We calculated the formation energy and volume per atom of 18 crystals that contain tantalum with PBE, using SIESTA 5.4.2, and collected the results in the table.

| crystal | structure | formation energy (eV/atom) | volume per atom (Å³) |
|---|---|---|---|
| TaBe12 | I4/mmm | −0.1522 | 8.6 |
| Ti5TaC6 | C2/m | −0.9420 | 10.4 |
| TaNbVC3 | P3m1 | −0.5922 | 10.6 |
| Ta3Al2C5 | C2/m | −0.3038 | 10.7 |
| TaWCN | Cm | −0.7204 | 10.8 |
| TaNb2CN2 | P-6m2 | −1.0193 | 11.2 |
| TaNb2C3 | P-3m1 | −0.6623 | 11.3 |
| Ta3Nb2VN6 | P31m | −1.3488 | 11.3 |
| ScTaO4 | P2/c | −3.2447 | 11.9 |
| Ta2InCuO6 | R32 | −2.0198 | 12.5 |
| Na3TaNb2O9 | P-3m1 | −2.6075 | 12.6 |
| RbScTa2O6 | I-42m | −2.6690 | 12.6 |
| Ti2TaCoSi4 | Pmmm | −0.3512 | 14.2 |
| TaSbO5 | Pmma | −1.8352 | 14.5 |
| TiTa2NbSi8 | Pmm2 | −0.3778 | 15.0 |
| TaMoSi2Ge2 | Cm | −0.2600 | 15.2 |
| Zr3TaSi4 | Pm | −0.8144 | 17.2 |
| Hf4Ta3NbRe4 | P2/m | −0.3304 | 18.7 |

Sorting by formation energy does not sort the crystals by volume per atom in any clear way, so the two seem unrelated in this table. Hf4Ta3NbRe4 has the largest volume per atom, 18.7 Å³, and TaBe12 the smallest, 8.6 Å³.